**The net spin moment per atom and mean nearest-neighbour distance of sheets that contain titanium from calculation**

I calculated the net spin moment per atom and mean nearest-neighbour distance of 10 sheets that contain titanium with PBEsol, using Quantum ESPRESSO 7.5, and collect the results in the table below.

| crystal | net moment per atom (μB) | mean nearest-neighbour distance (Å) |
|---|---|---|
| TiMnBr2O2 | 0.830 | 2.1590 |
| TiCrBr2Cl4 | 0.500 | 2.3916 |
| TiCrBr3Cl3 | 0.500 | 2.3843 |
| Zr2TiMoSe8 | 0.066 | 2.5730 |
| TiCoBr2O2 | 0.497 | 2.1236 |
| TiCrBr6 | 0.500 | 2.5076 |
| TiNiBr2O2 | 0.334 | 2.1270 |
| TiCrBr5Cl | 0.500 | 2.4505 |
| TiVO4 | 0.167 | 1.9329 |
| TiBr3 | 0.250 | 2.5263 |

I find the largest net spin moment per atom for TiMnBr2O2 (0.830 μB) and the smallest net spin moment per atom for Zr2TiMoSe8 (0.066 μB). I see no systematic connection between the mean nearest-neighbour distance and the net spin moment per atom in these data.